For 11 silicon vacancies, the table gives the outward shift of the neighbours and defect formation energy that GPAW yields at the PBEsol level.

| crystal | crystal structure | defect | mean outward shift of neighbours (Å) | defect formation energy (eV) |
|---|---|---|---|---|
| SiGeO4 | P2_1/c | Si vacancy, cell of 35 atoms | 0.1 | 14.7 |
| Si2Ge | P-3m1 | Si vacancy (next to 1 Ge and 3 Si), cell of 23 atoms | -0.6 | 2.2 |
| Na2Si2Se5 | Cmcm | Si vacancy (site 2 of 2), cell of 35 atoms | -0.4 | 3.6 |
| NbSi3C4 | P3m1 | Si vacancy (site 1 of 3), cell of 31 atoms | 0.2 | 6.8 |
| Si5SnC6 | Cm | Si vacancy (site 3 of 5), cell of 23 atoms | 0.4 | 6.8 |
| Si15C | Amm2 | Si vacancy (site 5 of 11), cell of 31 atoms | 0.1 | 2.7 |
| Co3NiSi8 | Pmmm | Si vacancy (next to 2 Co and 2 Ni), cell of 23 atoms | -0.1 | 2.4 |
| SiGe | P3m1 | Si vacancy (next to 4 Si), cell of 31 atoms | -0.2 | 3.1 |
| SiC | Cm | Si vacancy (site 6 of 6), cell of 23 atoms | 0.4 | 4.3 |
| Si | C2/m | Si vacancy (site 4 of 4), cell of 31 atoms | -0.5 | 2.6 |
| Si15Ge | Amm2 | Si vacancy (site 4 of 8), cell of 31 atoms | -0.2 | 3.3 |

- Averaged over the 4 crystals that contain carbon, the outward shift of the neighbours comes to 0.3 Å, against -0.3 Å for the rest.
- A higher defect formation energy tends to go with a larger outward shift of the neighbours in this set.
- An exception is the Si vacancy in SiGeO4, whose defect formation energy of 14.7 eV is higher than that of the Si vacancy in SiC (4.3 eV), while its outward shift of the neighbours, 0.1 Å, is smaller than that of the Si vacancy in SiC, 0.4 Å.

Each defect is neutral, and its energy counts atoms exchanged with the pure elements.